This table gathers the transverse speed of sound and Young's modulus of 13 crystals of four elements, all computed at the PET-MAD-S 1.6 level with UPET.

| crystal | transverse speed of sound (km/s) | Young's modulus (GPa) |
|---|---|---|
| YAl3Ga2N6 (Cm) | 4.282 | 218.3 |
| Al4InSb2As3 (Cm) | 2.690 | 79.4 |
| Mg3Zn5CdSe9 (P31m) | 2.243 | 60.7 |
| Th2BrN2Cl (P2_1/m) | 2.247 | 101.7 |
| CsTiTlCl6 (P3m1) | 1.288 | 16.1 |
| Ti3MoSi3Ge (Pmm2) | 3.585 | 177.6 |
| CdHg2SnTe4 (Pmmm) | 1.540 | 50.9 |
| MgZn2SeS2 (P3m1) | 2.693 | 71.3 |
| Zn3CdHgSe5 (Imm2) | 1.946 | 59.6 |
| InCuSeS (Pmm2) | 2.074 | 60.8 |
| AlInBiP (R3m) | 2.014 | 59.1 |
| InBAsP (R3m) | 2.741 | 96.7 |
| ZrCu2WO6 (R-3) | 3.019 | 182.4 |

The highest transverse speed of sound in the table belongs to YAl3Ga2N6 (4.282 km/s), the lowest to CsTiTlCl6 (1.288 km/s). Read row by row, the table suggests that the Young's modulus mostly follows the transverse speed of sound upward. The trend fails for MgZn2SeS2 against Th2BrN2Cl: MgZn2SeS2 leads in transverse speed of sound (2.693 km/s against 2.247 km/s), but its Young's modulus is lower (71.3 GPa against 101.7 GPa). A mean transverse speed of sound of 1.910 km/s is found for the 3 entries that contain cadmium, compared with 2.663 km/s for the rest.